### Calculated values of product of resistivity and mean free path, formation energy and volume per atom for crystals that contain nickel

Using the unnamed code, r2SCAN calculations were carried out for 10 crystals that contain nickel. The table holds their calculated product of resistivity and mean free path, formation energy and volume per atom.

\begin{tabular}{lrrrr}
\hline
crystal & structure & resistivity × mean free path (×10⁻¹⁶ Ω m²) & formation energy (eV/atom) & volume per atom (Å³) \\
\hline
BaZn2Ni & R3m & 13.548 & -0.20 & 22.494 \\
NiSnSb & Pmn2\_1 & 17.330 & -0.14 & 20.779 \\
HfNiGe & P6\_3mc & 60.186 & -0.77 & 15.500 \\
AlNiWMo & F-43m & 9.964 & -0.02 & 14.163 \\
CaNi2P2 & I4/mmm & 12.372 & -0.93 & 14.081 \\
Ta2CoNi & Pmmm & 6.376 & -0.06 & 13.928 \\
HfNi2Si2 & I4/mmm & 9.723 & -0.77 & 13.343 \\
TaNi2 & I4/mmm & 13.505 & -0.32 & 12.901 \\
Al3NiRh2 & P-3m1 & 9.409 & -0.95 & 12.833 \\
NiCu & R-3m & 6.723 & 0.05 & 10.841 \\
\hline
\end{tabular}

Across the table, the product of resistivity and mean free path ranged from 6.376 ×10⁻¹⁶ Ω m² for Ta2CoNi to 60.186 ×10⁻¹⁶ Ω m² for HfNiGe. Crystals with a larger product of resistivity and mean free path mostly had a larger volume per atom as well.

HfNiGe and BaZn2Ni went against this tendency. HfNiGe had the larger product of resistivity and mean free path (60.186 ×10⁻¹⁶ Ω m² against 13.548 ×10⁻¹⁶ Ω m²), yet its volume per atom (15.500 Å³) was smaller than that of BaZn2Ni (22.494 Å³). With an almost equal product of resistivity and mean free path, at 13.548 ×10⁻¹⁶ Ω m² and 13.505 ×10⁻¹⁶ Ω m², BaZn2Ni and TaNi2 still differed in the volume per atom, at 22.494 Å³ and 12.901 Å³.